For 6 crystals that contain gallium I computed the band gap, volume per atom and density with PBE0 in VASP 6.6.1, and the results are collected in the table below.

```
crystal     structure  band gap (eV)  volume per atom (Å³)  density (g/cm³)
GaS          P6_3/mmc           2.99                 21.50             3.93
GaAl3As4         Amm2           2.67                 22.86             4.09
GaAs      zinc blende           1.98                 22.88             5.25
Ga3BAs4          Pmm2           1.89                 20.24             5.33
GaN          wurtzite           3.93                 11.35             6.12
GaSb            I-4m2           0.00                 23.16             6.87
```

The volume per atom and the band gap broadly run against each other here: where the first is larger, the second is usually smaller. The trend breaks for GaAl3As4 relative to Ga3BAs4, where a larger volume per atom (22.86 Å³ rather than 20.24 Å³) comes with a band gap that is larger, namely 2.67 eV rather than 1.89 eV. For GaAs and GaSb the volume per atom is practically the same (22.88 Å³ and 23.16 Å³), whereas the band gap comes out at 1.98 eV and 0.00 eV respectively. Looking at the band gap, the extremes are GaN at 3.93 eV and GaSb at 0.00 eV.